We report here the elastic constant C44 and volume per atom of 8 crystals with the bcc structure, as calculated at the SevenNet-l3i5 level in SevenNet.

| crystal | C44 (GPa) | volume per atom (Å³) |
|---|---|---|
| Sr | 14 | 51.618 |
| Sn | 6 | 27.882 |
| Li | 4 | 20.121 |
| Ag | 44 | 18.166 |
| W | 84 | 16.216 |
| Cr | 107 | 11.610 |
| Fe | 100 | 11.483 |
| Mn | 169 | 11.013 |

Of the crystals considered, Sr has the largest volume per atom, at 51.618 Å³, whereas Mn, at 11.013 Å³, has the smallest. A higher elastic constant C44 is, on the whole, accompanied by a smaller volume per atom. This tendency is not without exceptions. Sr has a higher elastic constant C44 than Li (14 GPa against 4 GPa), yet its volume per atom is larger (51.618 Å³ against 20.121 Å³).